**Table of crystals of space group I4/mmm with density and volume per atom**

What follows is a table of 8 crystals of space group I4/mmm. The density and volume per atom in it were calculated at the LAK level with VASP. The mean atomic mass isn't a calculated result. It follows directly from the chemical formula.

| crystal | density (g/cm³) | volume per atom (Å³) | mean atomic mass (u) |
|---|---|---|---|
| TiH2 | 3.8 | 7.29 | 16.63 |
| ZrH2 | 5.5 | 9.46 | 31.08 |
| CrN | 5.9 | 9.31 | 33.00 |
| YPd2Si2 | 6.8 | 17.49 | 71.58 |
| LaRu2Si2 | 7.2 | 18.32 | 79.44 |
| NbPb2O4 | 8.6 | 15.74 | 81.61 |
| SrAu2Si2 | 8.7 | 20.46 | 107.55 |
| HfH2 | 11.4 | 8.80 | 60.17 |

The volume per atom ranges from 7.29 Å³ for TiH2 up to 20.46 Å³ for SrAu2Si2. Looking down the columns, crystals with a larger volume per atom usually also show a higher mean atomic mass. For ZrH2 and HfH2, the volume per atom is 9.46 Å³ and 8.80 Å³, and the mean atomic mass is 31.08 u and 60.17 u. Here the crystal with the larger volume per atom has the lower mean atomic mass, against the tendency. Averaged over the 3 crystals that contain silicon, the volume per atom comes to 18.76 Å³, compared with 10.12 Å³ for the remaining ones. Along TiH2 7.29 Å³, ZrH2 9.46 Å³, HfH2 8.80 Å³, where only one element changes down a group, the volume per atom is not monotonic.